### Table of density of states near the Fermi level and Fermi velocity for crystals of space group Immm

The following 11 crystals of space group Immm are shown with density of states near the Fermi level and Fermi velocity. The calculations used PBEsol and were run in GPAW. The mean atomic mass is fixed by the formula. It is not an output of the calculations.

| crystal | DOS within 0.2 eV of the Fermi level (states/eV per atom) | mean atomic mass (u) | mean Fermi velocity (×10⁵ m/s) |
|---|---|---|---|
| TiSi2 | 0.457 | 34.7 | 6.0 |
| VPt2 | 0.680 | 147.0 | 4.7 |
| Rh2Ir | 1.110 | 132.7 | 5.0 |
| ReW3 | 0.642 | 184.4 | 6.2 |
| Co2Pd | 1.103 | 74.8 | 2.9 |
| LiSi | 0.187 | 17.5 | 6.7 |
| Ni2Mo | 0.712 | 71.1 | 3.8 |
| GaBSbAs | 0.411 | 69.3 | 9.4 |
| NiRu2 | 0.961 | 86.9 | 3.8 |
| WMo3 | 0.565 | 117.9 | 7.2 |
| TiTaSi2 | 0.479 | 71.2 | 5.5 |

GaBSbAs has the highest Fermi velocity in the table, 9.4 ×10⁵ m/s. Co2Pd has the lowest Fermi velocity, 2.9 ×10⁵ m/s. In general, the higher the Fermi velocity, the lower the density of states near the Fermi level. Rh2Ir and Ni2Mo go against this. The Fermi velocity of Rh2Ir is higher, 5.0 ×10⁵ m/s against 3.8 ×10⁵ m/s. Yet its density of states near the Fermi level is higher, 1.110 states/eV per atom against 0.712 states/eV per atom.